For 6 crystals of space group P4/mmm that contain carbon, we compute the lattice parameter a and formation energy with RPBE, using SIESTA, and collect the results in the table below. We do not calculate the mean atomic mass. We take it from the formula of each crystal.

\begin{tabular}{lrrr}
\hline
crystal & mean atomic mass (u) & a (Å) & formation energy (eV/atom) \\
\hline
HfSiCN & 58.15 & 3.26 & -0.225 \\
HfNbC2 & 73.85 & 3.25 & -0.816 \\
HfTiC2 & 62.59 & 3.22 & -0.886 \\
HfTiCN & 63.09 & 3.21 & -1.329 \\
TaNbC2 & 74.47 & 3.18 & -0.654 \\
MgAlHC & 16.08 & 3.06 & 0.136 \\
\hline
\end{tabular}

We find no clear connection between the lattice parameter a and the formation energy of these crystals. HfSiCN has the largest lattice parameter a in the table (3.26 Å), and MgAlHC has the smallest lattice parameter a (3.06 Å).